Density, formation energy and volume per atom for a set of crystals that contain gallium

I calculated density, formation energy and volume per atom for 20 crystals that contain gallium with rev-vdW-DF2, using VASP. The results are collected in the table below.

```
crystal     structure  density (g/cm³)  formation energy (eV/atom)  volume per atom (Å³)
AlGaB2N4        P-6m2            3.087                      −0.252                11.724
GaAgO2         P4/mmm            6.744                      −0.820                12.902
GaInBN3        P6_3/m            4.690                      −0.273                14.007
Ga2InBN4        P-6m2            4.303                       0.474                15.489
Ga2InN3      P6_3/mcm            4.768                       0.040                17.199
Ga2InB3As6       P3m1            5.851                       0.228                17.413
GaP             P-6m2            3.588                       0.041                23.298
NbGaTe2Se2      P-6m2            6.659                      −0.255                23.930
GaGe2BiSe5       P3m1            6.193                      −0.301                24.393
Ga2Te2Se          R3m            6.184                      −0.241                25.435
GaTe        NiAs type            6.344                      −0.218                25.824
Ga2InSe3           Cm            5.125                      −0.521                26.524
GaInBr2Cl2       C2/m            4.274                      −1.003                26.889
Ga2GeTe4          R3m            6.324                      −0.170                27.101
GaIn7WSe7        P3m1            6.053                      −0.173                27.608
Ga2PCl          P-6m2            2.977                      −0.318                28.710
GaIn7TeSe7       P3m1            5.391                      −0.450                29.913
GaInTe2        I4/mcm            6.100                      −0.293                29.925
GaTlTeSe          R3m            6.515                      −0.224                30.628
GaSnBiTe4         R3m            6.923                      −0.207                31.109
```

Comparing the formation energy with the volume per atom, I find no consistent pattern. Averaged over the 4 crystals that contain boron, the formation energy is 0.044 eV/atom, against −0.320 eV/atom for the remaining ones.